# Results for crystals of three elements: transverse speed of sound and longitudinal speed of sound

For 14 crystals of three elements, the transverse speed of sound and longitudinal speed of sound were calculated with SevenNet-l3i5+D3(BJ) using SevenNet, and the results are gathered in the following table.

```
crystal   structure  transverse speed of sound (km/s)  longitudinal speed of sound (km/s)
Ge3Sn3N8       Imm2                               3.7                               6.761
CsRbCl2      P4/mmm                               1.7                               2.988
YSc4N5         C2/m                               5.4                               8.886
Zr4HfO10     I4/mmm                               3.7                               7.219
La3ScO6          R3                               2.7                               5.392
Sc5Al3N8       R-3m                               5.2                               9.318
AlInSe3          Cm                               1.9                               3.856
GePbO4         Cmmm                               2.9                               5.548
Cs3RbO2        R-3m                               1.0                               2.170
LiTaO3          R3c                               3.1                               5.523
AlInO3         Imma                               4.0                               7.126
Al4BiAs3       P3m1                               2.2                               4.468
Sr4SeS3       Pm-3m                               2.6                               4.678
ZnHgSe2      P6_3mc                               1.5                               3.259
```

- As a rough tendency, rather than a strict rule, the longitudinal speed of sound is higher for those crystals whose transverse speed of sound is higher.
- CsRbCl2 runs against this tendency: its transverse speed of sound of 1.7 km/s is higher than that of ZnHgSe2 (1.5 km/s), yet its longitudinal speed of sound, 2.988 km/s, is lower than the 3.259 km/s found for ZnHgSe2.
- Taken as a group, the 3 crystals that contain nitrogen show a mean transverse speed of sound of 4.8 km/s, compared with 2.5 km/s for the others.